Listed below are 13 crystals that contain titanium together with their density, elastic constant C13 and formation energy, as calculated with PBEsol in VASP. A word of caution is in order. Such calculations do not establish that all of these crystals can be made, and some exist only on paper.

| crystal | structure | density (g/cm³) | C13 (GPa) | formation energy (eV/atom) |
|---|---|---|---|---|
| TiAl3 | I4/mmm | 3.4 | 48.5 | −0.4095 |
| TiAl | P-3m1 | 3.8 | 61.2 | −0.1543 |
| CsTiTlH6 | P3m1 | 4.9 | 13.0 | 0.0381 |
| TiN | WC type | 5.4 | 90.8 | −1.6028 |
| TiAlCo | I4mm | 5.6 | 126.7 | −0.4654 |
| TiV2CN2 | P-6m2 | 5.9 | 115.2 | −1.0444 |
| BaTi2SnO6 | P4/mmm | 6.1 | 117.2 | −2.7637 |
| Ti2MnCo | P4/mmm | 6.9 | 112.0 | −0.4335 |
| TiMoC2 | P4/mmm | 7.0 | 122.5 | −0.5080 |
| Ba2TiTaO6 | P4/mmm | 7.5 | 99.9 | −3.1416 |
| TiTaAlRu | P4mm | 9.5 | 132.3 | −0.3199 |
| Ti3Al2W3 | R32 | 10.1 | 140.4 | −0.1568 |
| Ti3W5 | R32 | 13.9 | 208.2 | 0.0548 |

There is a general tendency for the elastic constant C13 to be higher where the density is higher. One exception is Ba2TiTaO6: its density of 7.5 g/cm³ is higher than that of TiAlCo (5.6 g/cm³), but its elastic constant C13, 99.9 GPa, is lower than the 126.7 GPa of TiAlCo. The elastic constant C13 is highest for Ti3W5 (208.2 GPa) and lowest for CsTiTlH6 (13.0 GPa).